Computed values of formation energy, minimum optical phonon frequency and minimum direct gap across crystals that contain lead

For 7 crystals that contain lead, the formation energy, minimum optical phonon frequency and minimum direct gap were calculated with LDA using CP2K. The results are collected in the following table.

```
crystal,formation energy (eV/atom),min. optical phonon at Γ (cm⁻¹),minimum direct gap (eV)
ZnPbI4 (R-3m),-0.8827,15.6,1.938
CdPbI4 (R-3m),-0.9455,16.1,2.052
TiSnPb2O6 (Pmm2),-2.0571,-26.4,2.145
CdSn2PbS4 (C2/m),-0.5309,59.0,0.515
HgPbI4 (R-3m),-0.7971,15.2,1.589
CdPbSeS (Pmm2),-0.3831,26.1,1.101
Pb4TeSeS2 (P3m1),-0.3153,22.1,1.057
```

At the two ends of the range in minimum optical phonon frequency are TiSnPb2O6, with -26.4 cm⁻¹, and CdSn2PbS4, with 59.0 cm⁻¹. Across the table, the minimum direct gap tends to decrease as the minimum optical phonon frequency increases, though not in every case. The tendency does not hold for CdPbI4 and HgPbI4: with 16.1 cm⁻¹ the minimum optical phonon frequency of CdPbI4 is higher than the 15.2 cm⁻¹ of HgPbI4, while the minimum direct gap of CdPbI4, 2.052 eV, is larger than that of HgPbI4, 1.589 eV. Along the series ZnPbI4 15.6 cm⁻¹, CdPbI4 16.1 cm⁻¹, HgPbI4 15.2 cm⁻¹, in which a single element is exchanged for the one below it in its group, the minimum optical phonon frequency shows no steady trend. Among the crystals in the table, 3 contain sulfur. Their mean minimum optical phonon frequency is 35.7 cm⁻¹, while that of the rest is 5.1 cm⁻¹. Negative entries in the phonon frequency table represent imaginary frequencies. Their presence means the structure is not stable in the form considered.